## Maximum gap near the Fermi level and change in volume per atom for a set of point defects in crystals that contain tin

This table gives calculated values of maximum gap near the Fermi level and change in volume per atom for 10 point defects in crystals that contain tin. The calculations were done with rVV10 in the unnamed plane-wave code.

```
crystal     crystal structure                                                                defect  max. gap near the Fermi level (eV)  change in volume (%)
SnPbSeS                Pmc2_1                                                                25% Sb                               0.285                 -0.85
HfSnSe2S2                P3m1                                            As-doped, cell of 24 atoms                               0.373                  0.00
GeSnSe2                Pmn2_1                                            Cl-doped, cell of 32 atoms                               0.486                 -0.60
Ge2SnPbSe4                 Pm  Sb-doped, +2.25% biaxial strain in the (001) plane, cell of 32 atoms                               0.541                  0.23
SnC                    P6_3mc                     6.25% V, +0.8% biaxial strain in the (0001) plane                               0.565                 -0.78
CdSn5S6                    Pm                                            Al-doped, cell of 24 atoms                               0.633                 -1.50
SnS2                     R-3m                                            Be-doped, cell of 36 atoms                               0.768                 -0.46
SnPS3                      Pc                                                                25% Al                               0.974                  2.62
Sn2AsPCl2                  Pm                                                                 25% S                               1.055                  0.49
Sn3F8                  P2_1/c                                            Ge-doped, cell of 44 atoms                               3.154                 -1.39
```

Knowing the change in volume per atom of a crystal in this table tells us little about its maximum gap near the Fermi level. The largest change in volume per atom in this table is that of SnPS3 with 25% Al, 2.62 %, while the smallest is that of Al-doped CdSn5S6, -1.50 %.